We calculate the density of states near the Fermi level and distance to the site's neighbours of 14 point defects in crystals that contain niobium with r2SCAN, using VASP 6.6.1, and collect the results in the table below.

| crystal | crystal structure | defect | DOS within 0.4 eV of the Fermi level (states/eV per atom) | mean distance to neighbours (Å) |
|---|---|---|---|---|
| Ta6NbC7 | R-3m | 14.3% Si | 0.4 | 2.80 |
| NbO | Pm-3m | Bi-doped, cell of 24 atoms | 0.4 | 2.31 |
| TiNbAl2Ru4 | P4/mmm | Si-doped, cell of 32 atoms | 0.5 | 2.60 |
| HfTaNb4N6 | Amm2 | P-doped, cell of 24 atoms | 0.3 | 2.37 |
| Ta4Nb2N3 | C2/m | 8.33% Sb | 0.4 | 2.48 |
| Ta2NbRu9 | Cmmm | 5.56% Pt | 1.0 | 2.76 |
| Nb2PC | P6_3/mmc | 12.5% As | 0.3 | 2.63 |
| KNb4O5F | P4/mmm | 20% B | 0.4 | 2.11 |
| Nb2CN | P3m1 | 16.7% Ta | 0.4 | 2.21 |
| Hf2Ta2NbC5 | C2/m | S-doped, cell of 30 atoms | 0.3 | 2.48 |
| NbRu3 | Cu3Au type | 16.7% Co | 1.1 | 2.71 |
| Ti2NbVN4 | Pmmm | 6.25% H | 0.5 | 2.11 |
| Ti5NbN6 | P-3m1 | Hf-doped, cell of 48 atoms | 0.4 | 2.20 |
| NbCr2 | cubic Laves | Fe-doped, cell of 24 atoms | 1.1 | 2.44 |

A mean distance to the site's neighbours of 2.69 Å holds for the 3 crystals that contain ruthenium, against 2.38 Å for the remaining ones. We find no clear link between distance to the site's neighbours and density of states near the Fermi level in these data.